# Crystals that contain scandium: longitudinal speed of sound, elastic constant C12 and density of states near the Fermi level

The table lists the longitudinal speed of sound, elastic constant C12 and density of states near the Fermi level of 8 crystals that contain scandium, calculated with PBEsol in the unnamed plane-wave code.

```
crystal              longitudinal speed of sound (km/s)  C12 (GPa)  DOS within 0.2 eV of the Fermi level (states/eV per atom)
Sc3CuO (Pm-3m)                                    6.694      65.33                                                       1.03
ScInCu (P6_3/mmc)                                 4.707      82.02                                                       0.74
ScIr2 (cubic Laves)                               5.163     184.78                                                       0.65
Sc2AlGa (P4/mmm)                                  5.625       0.88                                                       0.42
ScZrN2 (R-3m)                                     8.912     117.50                                                       0.24
YSc2InP4 (I4/mmm)                                 6.091      37.88                                                       0.15
YSc2BN4 (I4/mmm)                                  8.081      51.06                                                       0.03
YSc4N5 (I4/mmm)                                   9.208      93.57                                                       0.03
```

Elastic constant C12 and density of states near the Fermi level show no consistent trend with respect to each other here. The elastic constant C12 ranges from 0.88 GPa for Sc2AlGa to 184.78 GPa for ScIr2.